The following 11 crystals of space group Fm-3m were calculated with PBEsol, using Quantum ESPRESSO. For each crystal the table shows the elastic constant C11, density of states near the Fermi level, mean nearest-neighbour distance and density.

```
crystal    C11 (GPa)  DOS within 0.2 eV of the Fermi level (states/eV per atom)  mean nearest-neighbour distance (Å)  density (g/cm³)
AlIr7          551.6                                                      0.765                                 2.70           20.407
CuAu7          195.2                                                      0.313                                 2.85           18.274
AlRh7          412.7                                                      0.961                                 2.67           11.494
CuAg7          153.9                                                      0.287                                 2.83           10.571
AlAg3          117.6                                                      0.265                                 2.77            8.931
BaNb2PbO6      350.2                                                      0.317                                 2.20            7.774
AlCu3          160.0                                                      0.268                                 2.49            7.567
Li3Pb           36.6                                                      0.317                                 2.86            5.234
Ba2MgWS6       101.9                                                      0.240                                 2.58            4.976
Sr3Ga           19.9                                                      0.811                                 3.60            3.849
Ca3Ga           34.0                                                      0.716                                 3.36            2.711
```

- The elastic constant C11 ranges from 19.9 GPa for Sr3Ga to 551.6 GPa for AlIr7.
- Crystals with a higher density mostly have a higher elastic constant C11 as well, though this is a tendency and not a strict rule.
- Compare CuAg7 with BaNb2PbO6. Although CuAg7 has the higher density (10.571 g/cm³ versus 7.774 g/cm³), its elastic constant C11 of 153.9 GPa is lower than the 350.2 GPa of BaNb2PbO6.
- The 4 crystals that contain aluminium have a mean elastic constant C11 of 310.5 GPa, compared with 127.4 GPa for the others.